Crystals that contain phosphorus compared by band gap, formation energy, density and mean nearest-neighbour distance

Here we compare 11 crystals that contain phosphorus by their band gap, formation energy, density and mean nearest-neighbour distance. The values are not measured but calculated, with r2SCAN in VASP.

| crystal | band gap (eV) | formation energy (eV/atom) | density (g/cm³) | mean nearest-neighbour distance (Å) |
|---|---|---|---|---|
| In2AsP (R-3m) | 0.00 | -0.12 | 6.4 | 2.7761 |
| BPS4 (I-4) | 2.86 | -0.37 | 2.5 | 1.9527 |
| Ga2InAsP2 (Cc) | 1.33 | -0.44 | 4.8 | 2.4128 |
| Ga5Sb2P3 (R3m) | 0.00 | -0.32 | 4.8 | 2.4278 |
| ScAl2GaP4 (P4/mmm) | 0.00 | -0.55 | 3.6 | 2.5210 |
| LiVPO5 (Aem2) | 1.33 | -2.59 | 3.2 | 1.6164 |
| TaNbWP3 (Amm2) | 0.00 | -0.85 | 9.9 | 2.4907 |
| In2BBi2P (I-4m2) | 0.00 | 0.26 | 6.8 | 2.5246 |
| Al5BP6 (P3m1) | 1.14 | -0.54 | 2.4 | 2.2685 |
| KPbP (Imma) | 0.00 | -0.13 | 5.5 | 3.1900 |
| Al5InP6 (P31m) | 2.19 | -0.68 | 2.8 | 2.3797 |

By and large, density and mean nearest-neighbour distance rise together in this table, with a higher density usually meaning a larger mean nearest-neighbour distance. Compare TaNbWP3 with KPbP. The density of TaNbWP3 is 9.9 g/cm³, that of KPbP 5.5 g/cm³, and yet the mean nearest-neighbour distance of TaNbWP3 (2.4907 Å) is smaller than that of KPbP (3.1900 Å). If we separate the 3 crystals that contain aluminium from the rest, we find a mean density of 2.9 g/cm³ for them and of 5.5 g/cm³ for the others. Looking down the column for density, we find the highest value for TaNbWP3 (9.9 g/cm³) and the lowest for Al5BP6 (2.4 g/cm³).